For 17 crystals of space group I4mm, the maximum zone-centre phonon frequency without LO shift and density were calculated with r2SCAN using the unnamed code. The results are collected in the following table.

```json
[
  {"crystal": "WSnO5", "max. phonon at Γ, no LO shift (cm⁻¹)": 1040.0, "density (g/cm³)": 4.908},
  {"crystal": "KNa2LiO2", "max. phonon at Γ, no LO shift (cm⁻¹)": 878.3, "density (g/cm³)": 2.134},
  {"crystal": "HfTiGe2O6", "max. phonon at Γ, no LO shift (cm⁻¹)": 867.0, "density (g/cm³)": 5.871},
  {"crystal": "HfTi2C2N", "max. phonon at Γ, no LO shift (cm⁻¹)": 692.0, "density (g/cm³)": 8.016},
  {"crystal": "SnPb3O4", "max. phonon at Γ, no LO shift (cm⁻¹)": 503.2, "density (g/cm³)": 8.219},
  {"crystal": "SrPb3O4", "max. phonon at Γ, no LO shift (cm⁻¹)": 484.1, "density (g/cm³)": 7.836},
  {"crystal": "LaIrSi3", "max. phonon at Γ, no LO shift (cm⁻¹)": 379.4, "density (g/cm³)": 7.604},
  {"crystal": "WSiGe", "max. phonon at Γ, no LO shift (cm⁻¹)": 373.6, "density (g/cm³)": 11.073},
  {"crystal": "MoSiGe", "max. phonon at Γ, no LO shift (cm⁻¹)": 366.1, "density (g/cm³)": 7.672},
  {"crystal": "Ti3NbGe2", "max. phonon at Γ, no LO shift (cm⁻¹)": 362.2, "density (g/cm³)": 6.501},
  {"crystal": "LaAl3Au", "max. phonon at Γ, no LO shift (cm⁻¹)": 342.9, "density (g/cm³)": 6.640},
  {"crystal": "LaAl3Pt", "max. phonon at Γ, no LO shift (cm⁻¹)": 332.5, "density (g/cm³)": 6.752},
  {"crystal": "ZrTi3Ge2", "max. phonon at Γ, no LO shift (cm⁻¹)": 322.4, "density (g/cm³)": 6.117},
  {"crystal": "AlCoAg", "max. phonon at Γ, no LO shift (cm⁻¹)": 317.4, "density (g/cm³)": 7.902},
  {"crystal": "LaIrGe3", "max. phonon at Γ, no LO shift (cm⁻¹)": 251.7, "density (g/cm³)": 9.122},
  {"crystal": "LaGa3Rh", "max. phonon at Γ, no LO shift (cm⁻¹)": 229.2, "density (g/cm³)": 7.582},
  {"crystal": "SrAgGe3", "max. phonon at Γ, no LO shift (cm⁻¹)": 207.2, "density (g/cm³)": 6.253}
]
```

The density and the maximum zone-centre phonon frequency without LO shift do not appear to be related in any systematic way here. Dividing the table into the 5 crystals that contain oxygen and the remainder gives mean maximum zone-centre phonon frequencies without LO shift of 754.5 cm⁻¹ and 348.1 cm⁻¹, respectively.